Listed below are 9 point defects in crystals that contain tungsten with their density of states near the Fermi level and change in volume per atom, as obtained from r2SCAN calculations in VASP 6.6.1.

| crystal | crystal structure | defect | DOS within 0.4 eV of the Fermi level (states/eV per atom) | change in volume (%) |
|---|---|---|---|---|
| Al5W3 | Pmmm | 20% Cd | 0.6 | 5.4 |
| Ti3WSi3Ge | Pm | 16.7% Al | 0.5 | 0.3 |
| W | bcc | Ce-doped, cell of 32 atoms | 0.5 | 1.2 |
| ZrWN2 | P-6m2 | 25% Sn | 0.4 | 1.3 |
| Ti2AlW2C3 | P3m1 | 25% Ge | 0.3 | -0.4 |
| V3WO8 | Pmm2 | 6.25% N | 0.3 | -0.5 |
| W2MoSi6 | Fmmm | In-doped, cell of 27 atoms | 0.2 | 2.5 |
| W2MoC3 | P-6m2 | 8.33% P | 0.2 | 3.3 |
| WC | WC type | Cl-doped, cell of 36 atoms | 0.1 | 2.1 |

Among the listed crystals, the density of states near the Fermi level of Al5W3 with 20% Cd is highest and that of Cl-doped WC is lowest, with 0.6 states/eV per atom and 0.1 states/eV per atom respectively. In this table, the density of states near the Fermi level does not follow the change in volume per atom in any clear way. The 3 crystals that contain carbon have a mean density of states near the Fermi level of 0.2 states/eV per atom, the remaining ones a mean of 0.4 states/eV per atom.